Let us work through a set of 6 crystals of space group Imm2 that contain carbon. Their formation energy and lattice parameter a were calculated with VASP at the TPSS level and are listed below.

| crystal | formation energy (eV/atom) | a (Å) |
|---|---|---|
| GePb5C4 | 1.255 | 3.8688 |
| Si2Ge2PbC | 0.411 | 3.1098 |
| Ge3C | 0.406 | 3.6204 |
| Si2Ge2SnC | 0.347 | 3.6433 |
| Si5GeC4 | -0.064 | 3.0886 |
| SiCO4 | -1.750 | 4.8394 |

The largest lattice parameter a in the table belongs to SiCO4 (4.8394 Å). The smallest belongs to Si5GeC4 (3.0886 Å). In this set of crystals, knowing the lattice parameter a tells us little about the formation energy.